Outward shift of the neighbours, defect formation energy and maximum shift of a host atom across tantalum vacancies

The table lists the outward shift of the neighbours, defect formation energy and maximum shift of a host atom of 9 tantalum vacancies, all calculated with PBE in VASP.

| crystal | crystal structure | defect | mean outward shift of neighbours (Å) | defect formation energy (eV) | max. shift of a host atom (Å) |
|---|---|---|---|---|---|
| ScTaO4 | I4_1md | Ta vacancy, cell of 35 atoms | 0.246 | 17.5 | 0.66 |
| TaC | P6_3mc | Ta vacancy (site 2 of 2), cell of 31 atoms | 0.224 | 3.9 | 0.65 |
| TaHgO3 | cubic perovskite | Ta vacancy, cell of 39 atoms | 0.053 | 8.3 | 0.50 |
| TaSbO5 | C2/m | Ta vacancy, cell of 27 atoms | 0.079 | 16.8 | 0.46 |
| TiTaSi2 | Cmmm | Ta vacancy, cell of 31 atoms | -0.121 | 1.6 | 0.28 |
| TaMoN2 | P-3m1 | Ta vacancy, cell of 35 atoms | 0.022 | 1.3 | 0.12 |
| TaNbP2 | Cm | Ta vacancy (site 1 of 2), cell of 23 atoms | -0.031 | 4.5 | 0.07 |
| Hf2Ta3C5 | R-3m | Ta vacancy (site 2 of 2), cell of 29 atoms | 0.040 | 4.5 | 0.07 |
| Ta2W | P4/mmm | Ta vacancy (next to 8 W), cell of 23 atoms | -0.035 | 4.8 | 0.04 |

No crystal in the table exceeds the outward shift of the neighbours of the Ta vacancy in ScTaO4, and none falls below that of the Ta vacancy in TiTaSi2. As the outward shift of the neighbours grows, the maximum shift of a host atom tends to grow with it, though not in every case. The Ta vacancy in Hf2Ta3C5 and the Ta vacancy in TiTaSi2 go against this tendency. The Ta vacancy in Hf2Ta3C5 has the larger outward shift of the neighbours (0.040 Å against -0.121 Å), yet its maximum shift of a host atom, 0.07 Å, is smaller than that of the Ta vacancy in TiTaSi2, 0.28 Å. The 3 crystals that contain oxygen have a mean outward shift of the neighbours of 0.126 Å, the others one of 0.017 Å. Each defect is neutral, and its energy assumes atoms are exchanged with the pure elements.